## Table: distance to the site's neighbours and change in volume per atom for point defects in crystals that contain zinc

This table lists the distance to the site's neighbours and change in volume per atom of 16 point defects in crystals that contain zinc. All values were calculated with PBE in GPAW.

```
crystal	crystal structure	defect	mean distance to neighbours (Å)	change in volume (%)
Zn3CdO4	P3m1	6.25% N	1.973	-0.20
Cu2ZnSnSe4	I-42m	Ni-doped, cell of 32 atoms	2.352	-0.46
ZnGeAs2	I-42d	P-doped, cell of 32 atoms	2.398	-0.94
CdZnS2	P3m1	Mg-doped, cell of 36 atoms	2.488	0.73
Zn2CdSe3	P3m1	12.5% Al	2.489	1.96
Zn4Te2SeS	Amm2	6.25% Cu	2.500	-0.84
ZnSe	zinc blende	Li-doped, cell of 32 atoms	2.502	-0.21
ZnCdTeSe	R3m	14.3% Al	2.567	1.00
Zn6SeS5	P3m1	5% Cl	2.588	1.62
ZnGeSeC	R3m	Br-doped, cell of 28 atoms	2.597	1.55
LiZn	Fd-3m	Ga-doped, cell of 32 atoms	2.682	0.30
MgZnSe2	R-3m	Ga-doped, cell of 28 atoms	2.705	0.70
ZnBeSe2	I-42d	In-doped, cell of 32 atoms	2.722	2.64
ZnAl2	P-3m1	25% Ga, −3% biaxial strain in the (0001) plane	2.858	2.01
ZnTe	I-4m2	25% I, −1.2% biaxial strain in the (001) plane	2.893	6.71
Mg5ZnSe6	Cmmm	8.33% Br	2.895	1.83
```

Now compare distance to the site's neighbours and change in volume per atom. Crystals with a larger distance to the site's neighbours mostly have a larger change in volume per atom as well. This is a tendency, not a strict rule. The trend does not hold for every pair. Compare Ga-doped LiZn with Zn2CdSe3 with 12.5% Al. The distance to the site's neighbours of Ga-doped LiZn is 2.682 Å, that of Zn2CdSe3 with 12.5% Al is 2.489 Å. But the change in volume per atom of Ga-doped LiZn is smaller, at 0.30 % against 1.96 %. Compare ZnTe with 25% I and Mg5ZnSe6 with 8.33% Br. Their distance to the site's neighbours is nearly the same: 2.893 Å and 2.895 Å. Their change in volume per atom is clearly not: 6.71 % and 1.83 %.